Nitrogen vacancies in crystals that contain nitrogen: defect formation energy and density of states near the Fermi level

The table lists defect formation energy and density of states near the Fermi level for 15 nitrogen vacancies in crystals that contain nitrogen, calculated with PBE in GPAW.

```
crystal    crystal structure                                               defect  defect formation energy (eV)  DOS within 0.4 eV of the Fermi level (states/eV per atom)
Nb2VCN2               I4/mmm                          N vacancy, cell of 29 atoms                         1.544                                                       0.55
HfTi4N5                 C2/m           N vacancy (next to 6 Ti), cell of 29 atoms                         2.608                                                       0.44
ZrTiNbN3                Imm2            N vacancy (site 1 of 3), cell of 29 atoms                         2.368                                                       0.43
HfTi2N3                 Immm            N vacancy (site 1 of 2), cell of 29 atoms                         2.513                                                       0.43
Zr2TiN3                P-3m1           N vacancy (next to 6 Zr), cell of 23 atoms                         3.210                                                       0.41
TaMoCN                  P3m1                          N vacancy, cell of 35 atoms                         2.743                                                       0.39
HfNbCN                P4/mmm                          N vacancy, cell of 31 atoms                         2.800                                                       0.37
HfTi4C2N3                 Cm            N vacancy (site 1 of 3), cell of 29 atoms                         2.513                                                       0.34
HfTiN2                 P-6m2                          N vacancy, cell of 35 atoms                         2.807                                                       0.33
Ti2CN                   R-3m                          N vacancy, cell of 27 atoms                         2.243                                                       0.30
TaNb2N3                P-6m2  N vacancy (next to 3 Nb and 3 Ta), cell of 23 atoms                         4.489                                                       0.28
NbWCN                   Pmm2                          N vacancy, cell of 31 atoms                         3.773                                                       0.26
Ta2NbN3                P-6m2  N vacancy (next to 3 Nb and 3 Ta), cell of 23 atoms                         4.494                                                       0.26
ZrHfCN                P4/mmm                          N vacancy, cell of 31 atoms                         3.473                                                       0.25
TaNb4N5                P-6m2            N vacancy (site 3 of 3), cell of 39 atoms                         4.418                                                       0.24
```

The highest defect formation energy in the table belongs to the N vacancy in Ta2NbN3 (4.494 eV), the lowest to the N vacancy in Nb2VCN2 (1.544 eV). The data show a tendency for density of states near the Fermi level to decrease as defect formation energy increases: entries with a higher defect formation energy mostly have a lower density of states near the Fermi level. Compared with the N vacancy in Ti2CN, the N vacancy in Zr2TiN3 has a higher defect formation energy (3.210 eV against 2.243 eV) but a higher density of states near the Fermi level (0.41 states/eV per atom against 0.30 states/eV per atom), contrary to the tendency. The mean defect formation energy is 4.036 eV among the 4 crystals that contain tantalum and 2.714 eV among the rest.

All defects considered are neutral. Their energies are given for atoms exchanged with the pure elements.